### Log entry, tin vacancies: defect formation energy, outward shift of the neighbours and maximum shift of a host atom

What follows are 11 tin vacancies with their defect formation energy, outward shift of the neighbours and maximum shift of a host atom. Every value comes from our own PBE+D3(BJ) calculations in GPAW.

```
crystal    crystal structure                                                                              defect  defect formation energy (eV)  mean outward shift of neighbours (Å)  max. shift of a host atom (Å)
Sn2SeS3                 P3m1  Sn vacancy (next to 6 S), −1% biaxial strain in the (0001) plane, cell of 23 atoms                         3.549                                -0.007                            1.0
ReSnS4                 P-6m2                                                        Sn vacancy, cell of 23 atoms                         3.134                                -0.059                            0.1
TaSnSe4                 P2/m                                                        Sn vacancy, cell of 23 atoms                         2.056                                -0.073                            0.2
Sn2I3Br                 P3m1                                          Sn vacancy (next to 6 I), cell of 23 atoms                         2.256                                -0.100                            0.2
SnSeS                   P3m1                                                        Sn vacancy, cell of 26 atoms                         3.259                                -0.101                            1.0
SnSe2              CdI2 type                                                        Sn vacancy, cell of 26 atoms                         2.878                                -0.101                            1.0
TiSnSe4                 P3m1                                                        Sn vacancy, cell of 23 atoms                         2.596                                -0.218                            1.2
ZrHfSn2S8               P3m1                                          Sn vacancy (site 2 of 2), cell of 35 atoms                         3.472                                -0.257                            2.0
TiSnS4                 P-3m1                                                        Sn vacancy, cell of 23 atoms                         3.506                                -0.276                            1.7
Sn4Se7S                   Pm                                          Sn vacancy (site 1 of 4), cell of 23 atoms                         2.721                                -0.399                            2.2
GeSn2Se6                C2/m                                                        Sn vacancy, cell of 26 atoms                         2.125                                -0.429                            2.3
```

If you sort by maximum shift of a host atom, you will see the outward shift of the neighbours fall as the maximum shift of a host atom rises for most of the crystals, though not for every one. Take the Sn vacancy in Sn2SeS3 (maximum shift of a host atom 1.0 Å, outward shift of the neighbours -0.007 Å) and the Sn vacancy in Sn2I3Br (maximum shift of a host atom 0.2 Å, outward shift of the neighbours -0.100 Å). The first has the larger maximum shift of a host atom, but its outward shift of the neighbours is larger, which goes against the trend. The maximum shift of a host atom ranges from 0.1 Å for the Sn vacancy in ReSnS4 up to 2.3 Å for the Sn vacancy in GeSn2Se6.